Band gap and effective electron mass of crystals of three elements

Here are 14 crystals of three elements, and for each one we've got the band gap and effective electron mass, computed with PBEsol using GPAW with local orbitals. The geometries come from an earlier relaxation with PBE.

| crystal | band gap (eV) | electron mass (mₑ) |
|---|---|---|
| NbPO5 (P4/nmm) | 3.0 | 1.51 |
| WPb2O5 (C2/m) | 3.0 | 0.85 |
| TlBiF4 (P-42_1m) | 3.6 | 0.85 |
| Zr2GeO6 (C222) | 4.4 | 0.77 |
| Li3PO4 (Pmn2_1) | 5.8 | 0.60 |
| ZrSi2C3 (P6_3mc) | 0.6 | 0.46 |
| CsInI2 (P-3m1) | 2.3 | 0.39 |
| HfAg4S4 (I-42m) | 1.0 | 0.32 |
| Ga2CdS4 (I-4) | 2.0 | 0.20 |
| AlIn3O6 (R3) | 1.4 | 0.18 |
| InTlTe2 (I4/mcm) | 0.5 | 0.17 |
| MgGa2Se4 (I-42m) | 1.0 | 0.13 |
| Ga2CdTe4 (I-4) | 1.0 | 0.10 |
| Ga5SbP4 (Imm2) | 0.5 | 0.07 |

Roughly speaking, crystals with a larger effective electron mass tend to have a larger band gap too. One exception is ZrSi2C3 against AlIn3O6: ZrSi2C3 has the larger effective electron mass (0.46 mₑ versus 0.18 mₑ), but its band gap is smaller, 0.6 eV versus 1.4 eV. Averaged over the 4 crystals that contain gallium, effective electron mass comes to 0.12 mₑ. For all the others it's 0.61 mₑ. The range of effective electron mass runs from 0.07 mₑ for Ga5SbP4 up to 1.51 mₑ for NbPO5.